Results for crystals of space group I4mm: density of states near the Fermi level, density, lattice parameter a and formation energy

The 7 crystals of space group I4mm in the following table were each treated with PBE+D3(BJ) in CP2K 2026.2, and the table shows the calculated density of states near the Fermi level, density, lattice parameter a and formation energy.

```
crystal,DOS within 0.2 eV of the Fermi level (states/eV per atom),density (g/cm³),a (Å),formation energy (eV/atom)
In2AgSn2,0.45,7.75,3.280,0.0180
SnPbSO2,0.38,7.46,3.747,-0.8659
SnPbSeO2,0.43,8.02,3.789,-0.8711
SnPbTeO2,0.36,8.09,3.847,-0.8656
SnP,0.26,5.59,3.860,-0.0614
BaBiS2Br,0.23,5.09,4.740,-1.2570
BaBiSe2Br,0.26,5.52,4.909,-1.1043
```

As the density of states near the Fermi level becomes higher, the lattice parameter a mostly becomes smaller, with some exceptions. Compare SnPbSeO2 with SnPbSO2: SnPbSeO2 has the higher density of states near the Fermi level (0.43 states/eV per atom against 0.38 states/eV per atom) but the larger lattice parameter a (3.789 Å against 3.747 Å). The density of states near the Fermi level does not change in one direction along the series SnPbSO2 0.38 states/eV per atom, SnPbSeO2 0.43 states/eV per atom, SnPbTeO2 0.36 states/eV per atom, even though only one element is replaced down its group.